**Table of maximum atomic spin moment and density of states near the Fermi level for point defects in crystals that contain platinum**

Calculations with PBE in FLEUR provide the maximum atomic spin moment and density of states near the Fermi level of 12 point defects in crystals that contain platinum, which are given in the table below. The geometries entering these calculations come from an earlier relaxation with PBEsol.

<table>
<tr><th>crystal</th><th>crystal structure</th><th>defect</th><th>max. spin moment of an atom (μB)</th><th>DOS within 0.4 eV of the Fermi level (states/eV per atom)</th></tr>
<tr><td>Pt</td><td>fcc</td><td>Co-doped, cell of 27 atoms</td><td>2.156</td><td>1.43</td></tr>
<tr><td>Ni5Pt2</td><td>R-3m</td><td>20% Fe</td><td>2.778</td><td>1.25</td></tr>
<tr><td>PtRhRu2</td><td>P3m1</td><td>25% Co</td><td>1.641</td><td>1.24</td></tr>
<tr><td>CoNiPt</td><td>P4/nmm</td><td>25% Pd</td><td>1.825</td><td>1.22</td></tr>
<tr><td>Co2NiPt</td><td>Pmmm</td><td>25% Zn</td><td>1.730</td><td>1.15</td></tr>
<tr><td>Ti2VPt</td><td>Heusler</td><td>Pt vacancy, cell of 31 atoms</td><td>1.602</td><td>0.99</td></tr>
<tr><td>Co3PtSi4</td><td>R3</td><td>25% Ni</td><td>0.429</td><td>0.90</td></tr>
<tr><td>Fe5Ni4Pt</td><td>P4/mmm</td><td>20% Mn</td><td>3.035</td><td>0.88</td></tr>
<tr><td>CoCu2Pt3</td><td>P3m1</td><td>8.33% Ir</td><td>1.917</td><td>0.76</td></tr>
<tr><td>VPtSi</td><td>half-Heusler</td><td>25% Al</td><td>0.756</td><td>0.73</td></tr>
<tr><td>MnPtSn</td><td>half-Heusler</td><td>25% Ir</td><td>3.611</td><td>0.65</td></tr>
<tr><td>GdPt2Sn</td><td>P6_3/mmc</td><td>12.5% Al</td><td>6.971</td><td>0.49</td></tr>
</table>

For this set, the maximum atomic spin moment and the density of states near the Fermi level appear to be unrelated. The largest maximum atomic spin moment is found for GdPt2Sn with 12.5% Al and the smallest for Co3PtSi4 with 25% Ni.